# Crystals of space group Cm that contain germanium compared by minimum optical phonon frequency and Debye temperature

For 6 crystals of space group Cm that contain germanium, minimum optical phonon frequency and Debye temperature were calculated with PBEsol, using GPAW 26.7.0. The results are collected below.

| crystal | min. optical phonon at Γ (cm⁻¹) | elastic Debye temperature (K) |
|---|---|---|
| Ge4TeSeS2 | 36.4 | 216.1 |
| Ge5Te4S | 41.3 | 258.6 |
| Ge3Te2S | 52.1 | 265.4 |
| SiGe11 | 56.8 | 365.1 |
| Si2Ge3Sn | 60.8 | 365.5 |
| SiGe | 85.9 | 448.4 |

At 85.9 cm⁻¹, the minimum optical phonon frequency of SiGe is the highest in the table. At 36.4 cm⁻¹, that of Ge4TeSeS2 is the lowest. Sorted by minimum optical phonon frequency, the crystals stand in exactly the same order as sorted by Debye temperature. Crystals that contain sulfur, 3 in number, average 43.3 cm⁻¹ in minimum optical phonon frequency, compared with 67.8 cm⁻¹ for the rest.